**Calculated densities for a set of crystals that contain iridium**

Below are PBE values of densities for 9 crystals that contain iridium, obtained with the unnamed code. The column of mean atomic mass follows directly from each formula.

<table>
<tr><th>crystal</th><th>density (g/cm³)</th><th>mean atomic mass (u)</th></tr>
<tr><td>Ba2Ir (P6/mmm)</td><td>9.12</td><td>155.63</td></tr>
<tr><td>Ir3O (Cu3Au type)</td><td>17.70</td><td>148.16</td></tr>
<tr><td>Rb3Ir (Cu3Au type)</td><td>4.82</td><td>112.16</td></tr>
<tr><td>Rh2Ir3 (P6_3/mmc)</td><td>18.01</td><td>156.50</td></tr>
<tr><td>Al3GaIr (P4/mmm)</td><td>5.20</td><td>68.58</td></tr>
<tr><td>Ir2O (I4_1/amd)</td><td>16.78</td><td>133.48</td></tr>
<tr><td>Pt2Ir (P6/mmm)</td><td>19.51</td><td>194.13</td></tr>
<tr><td>PtIrSi4 (P6/mmm)</td><td>5.49</td><td>83.27</td></tr>
<tr><td>Rh4Ir (I4/m)</td><td>14.20</td><td>120.77</td></tr>
</table>

Mean atomic mass and density tend to increase together across the table. One departure: Ba2Ir exceeds Ir2O in mean atomic mass (155.63 u against 133.48 u), while its density of 9.12 g/cm³ is lower than the 16.78 g/cm³ of Ir2O. Ba2Ir is less dense than Ir2O despite its heavier atoms, because they take up more room (28.35 Å³ against 13.21 Å³ per atom). Ba2Ir and Rh2Ir3 have nearly the same mean atomic mass (155.63 u and 156.50 u) but clearly different densities (9.12 g/cm³ and 18.01 g/cm³). The density ranges from 4.82 g/cm³ for Rb3Ir to 19.51 g/cm³ for Pt2Ir. Volumes from PBE are usually slightly larger than measured, making densities slightly too low.